Mean nearest-neighbour distance and minimum direct gap of crystals of space group Pmm2

The table lists the mean nearest-neighbour distance and minimum direct gap of 8 crystals of space group Pmm2, which we calculate with LDA in CP2K. We take the mean atomic mass from the formula, so it does not depend on the calculations.

```
crystal     mean nearest-neighbour distance (Å)  minimum direct gap (eV)  mean atomic mass (u)
Ti2BrN2Cl                                2.1464                    0.494                 39.85
Al4Sb3P                                  2.5035                    0.651                 63.02
AlGa3SbP3                                2.3903                    0.749                 56.35
AlGaIn2N4                                2.0342                    0.874                 47.80
Al6Sb2As3P                               2.4773                    0.901                 55.10
Al4SbAs3                                 2.4649                    0.959                 56.81
Al2GaInN4                                1.9232                    1.936                 36.82
MgZnI2Br2                                2.5398                    2.249                 83.88
```

The mean nearest-neighbour distance ranges from 1.9232 Å for Al2GaInN4 to 2.5398 Å for MgZnI2Br2. A higher mean atomic mass largely goes together with a larger mean nearest-neighbour distance, though not for every pair of crystals. The tendency does not hold for AlGa3SbP3 and Al6Sb2As3P. With a mean atomic mass of 56.35 u, AlGa3SbP3 exceeds Al6Sb2As3P (55.10 u) in this respect, but its mean nearest-neighbour distance of 2.3903 Å is smaller than that of Al6Sb2As3P, which is 2.4773 Å.